**Maximum atomic spin moment and distance to the site's neighbours of point defects in crystals that contain zinc**

The table lists maximum atomic spin moment and distance to the site's neighbours for 8 point defects in crystals that contain zinc, calculated with r2SCAN in VASP 6.6.1.

| crystal | crystal structure | defect | max. spin moment of an atom (μB) | mean distance to neighbours (Å) |
|---|---|---|---|---|
| Sr2ZnN2 | I4/mmm | Sc-doped, cell of 25 atoms | 0.1 | 2.38 |
| ZnCdSe2 | P3m1 | As-doped, cell of 36 atoms | 0.2 | 2.53 |
| ZnCdO2 | R3m | 7.14% P | 0.3 | 2.39 |
| ZnO | wurtzite | Ag-doped, cell of 36 atoms | 0.3 | 2.22 |
| Zn2CdO3 | P6_3mc | P-doped, cell of 36 atoms | 0.3 | 2.41 |
| MgZn3O4 | Pmc2_1 | 6.25% N | 0.5 | 2.00 |
| ZnF2 | rutile | Cu-doped, cell of 24 atoms | 0.8 | 2.04 |
| ZnSnO3 | R3c | V-doped, cell of 40 atoms | 1.0 | 1.97 |

In general, where the maximum atomic spin moment is larger, the distance to the site's neighbours is smaller. The tendency does not hold for P-doped Zn2CdO3 compared with Sc-doped Sr2ZnN2. Although the maximum atomic spin moment of P-doped Zn2CdO3 is larger (0.3 μB against 0.1 μB), its distance to the site's neighbours, 2.41 Å, is larger than the 2.38 Å of Sc-doped Sr2ZnN2. Of all entries, As-doped ZnCdSe2 has the largest distance to the site's neighbours, 2.53 Å, and V-doped ZnSnO3 the smallest, 1.97 Å.